For 12 crystals that contain iridium, VASP calculations at the r2SCAN level give the volume per atom and density shown below. The mean atomic mass is derived from the formula alone.

| crystal | structure | volume per atom (Å³) | mean atomic mass (u) | density (g/cm³) |
|---|---|---|---|---|
| IrW3O8 | Immm | 11.240 | 72.6 | 10.732 |
| TiNbIr2O8 | Cmmm | 11.018 | 54.4 | 8.204 |
| HfTaIr6 | Fm-3m | 15.082 | 189.1 | 20.819 |
| Nb2PtIrW4 | Pm | 16.145 | 163.6 | 16.822 |
| TiTaNbIr9 | P4mm | 14.708 | 171.0 | 19.303 |
| NiIrSiGe | Pmc2_1 | 13.791 | 87.9 | 10.584 |
| TaAlCoIr | P4mm | 13.670 | 114.8 | 13.941 |
| TaIrO4 | Pmmm | 11.370 | 72.9 | 10.641 |
| Ti3IrSi4 | Pm | 14.366 | 56.0 | 6.475 |
| PtIrSi2 | Pm | 14.671 | 110.9 | 12.549 |
| Co2NiIrSi8 | C2/m | 13.236 | 49.5 | 6.204 |
| IrRu3 | P3m1 | 13.691 | 123.9 | 15.022 |

Volume per atom ranges from 11.018 Å³ for TiNbIr2O8 to 16.145 Å³ for Nb2PtIrW4. A higher mean atomic mass tends to go with a larger volume per atom.

Compare TaAlCoIr with Ti3IrSi4. With 114.8 u, TaAlCoIr has the higher mean atomic mass (against 56.0 u), yet its volume per atom of 13.670 Å³ is smaller than the 14.366 Å³ of Ti3IrSi4. Averaged over the 3 crystals that contain oxygen, the volume per atom is 11.209 Å³. Over the remaining crystals it is 14.373 Å³.